Computed density and volume per atom for crystals that contain lanthanum

Calculated with PBEsol in VASP 6.6.1, the density and volume per atom of 10 crystals that contain lanthanum are summarized in the following table. The mean atomic mass is not a calculated quantity but follows directly from the chemical formula.

| crystal | density (g/cm³) | volume per atom (Å³) | mean atomic mass (u) |
|---|---|---|---|
| LaScAl2N4 (R-3m) | 5.475 | 11.14 | 36.7 |
| LaTiNO2 (Imma) | 6.441 | 12.00 | 46.6 |
| La3NbO7 (Pnma) | 6.356 | 14.76 | 56.5 |
| La2NiO4 (Cmce) | 7.338 | 12.95 | 57.2 |
| LaNdO3 (P3m1) | 7.189 | 15.30 | 66.2 |
| La2MnAlSe6 (P4/mmm) | 6.066 | 22.82 | 83.4 |
| LaYRh2As2 (Pmm2) | 7.899 | 20.44 | 97.2 |
| La2AlPd2 (Fdd2) | 7.643 | 22.49 | 103.5 |
| La3SiI5 (P-1) | 5.031 | 39.58 | 119.9 |
| La3In4I (I4/mcm) | 7.301 | 28.51 | 125.4 |

Among the crystals listed, the largest volume per atom is found for La3SiI5, at 39.58 Å³, while LaScAl2N4 has the smallest, at 11.14 Å³. Across the table, volume per atom and mean atomic mass broadly rise together. For La3NbO7 and La2NiO4, the trend does not hold: the volume per atom is 14.76 Å³ for La3NbO7 and 12.95 Å³ for La2NiO4, whereas the mean atomic mass is 56.5 u and 57.2 u, respectively, so the mean atomic mass of La3NbO7 is lower. Of the crystals in the table, 4 contain oxygen. Their mean volume per atom is 13.75 Å³, whereas that of the others is 24.16 Å³.